### Distance to the site's neighbours and change in volume per atom of point defects in crystals that contain hafnium

The table lists the distance to the site's neighbours and change in volume per atom of 9 point defects in crystals that contain hafnium, calculated with MACE-MPA-0 in MACE.

| crystal | crystal structure | defect | mean distance to neighbours (Å) | change in volume (%) |
|---|---|---|---|---|
| HfB2 | P6/mmm | O-doped, cell of 24 atoms | 2.044 | 0.9 |
| HfAl3 | I4/mmm | 25% Nb | 2.855 | -2.0 |
| Hf5Ga3 | P6_3/mcm | 8.33% Ge | 2.947 | -0.2 |
| HfTiAl4O10 | Amm2 | 5% N | 2.042 | 0.0 |
| Zr2HfTiSi4 | Pm | Mn-doped, cell of 32 atoms | 2.659 | -1.3 |
| HfGeSn2N4 | Cm | 25% Sb | 2.181 | 0.5 |
| HfTiSi4 | F222 | Bi-doped, cell of 36 atoms | 2.987 | 2.2 |
| Hf | Cmcm | 6.25% Zr, +0.75% biaxial strain in the (10-10) plane | 3.177 | 0.2 |
| HfNbN2 | P-6m2 | 11.1% W | 2.205 | -0.3 |

No consistent pattern links the change in volume per atom to the distance to the site's neighbours in these data.